Lattice parameter a, Poisson's ratio, elastic constant C12 and shear modulus in a set of crystals with the spinel structure

This table covers 15 crystals with the spinel structure. For each crystal it gives the lattice parameter a, Poisson's ratio, elastic constant C12 and shear modulus. The values come from calculations with PBEsol, run in Quantum ESPRESSO.

| crystal | a (Å) | Poisson's ratio | C12 (GPa) | shear modulus (GPa) |
|---|---|---|---|---|
| Ge2SiN4 | 8.074 | 0.1997 | 171.39 | 196.72 |
| Hf2SiN4 | 8.632 | 0.2537 | 151.38 | 145.76 |
| Li2MoO4 | 8.390 | 0.2737 | 54.02 | 38.05 |
| MgAl2O4 | 8.113 | 0.2801 | 152.71 | 98.34 |
| ZnAl2O4 | 8.098 | 0.2832 | 159.25 | 103.08 |
| Rb2MoO4 | 10.244 | 0.2931 | 20.29 | 18.82 |
| Sc2ZnO4 | 8.693 | 0.2970 | 123.78 | 76.62 |
| Mg2SiSe4 | 10.713 | 0.3011 | 49.26 | 29.45 |
| MgGa2O4 | 8.363 | 0.3081 | 146.04 | 77.45 |
| Y2ZnS4 | 10.863 | 0.3201 | 56.51 | 29.78 |
| MgAl2Se4 | 10.732 | 0.3252 | 59.75 | 27.23 |
| Sc2CdO4 | 8.959 | 0.3364 | 129.60 | 56.67 |
| Y2MgS4 | 11.046 | 0.3428 | 55.61 | 23.33 |
| Ga2CdS4 | 10.358 | 0.3531 | 75.50 | 26.97 |
| CaCo2Se4 | 10.508 | 0.4165 | 77.54 | 14.30 |

As a rule, a larger lattice parameter a goes with a lower shear modulus in this table. Y2ZnS4 and Rb2MoO4 form an exception. Y2ZnS4 has the larger lattice parameter a of the two, with 10.863 Å against 10.244 Å. Its shear modulus, however, is higher, with 29.78 GPa against 18.82 GPa.

3 crystals in the table contain sulfur. Their mean lattice parameter a is 10.756 Å. The mean for the other crystals is 9.127 Å. Ge2SiN4 and ZnAl2O4 have nearly the same lattice parameter a, 8.074 Å and 8.098 Å. Their shear modulus differs clearly, with 196.72 GPa against 103.08 GPa. Among these crystals, the lattice parameter a is largest for Y2MgS4 (11.046 Å). It is smallest for Ge2SiN4 (8.074 Å).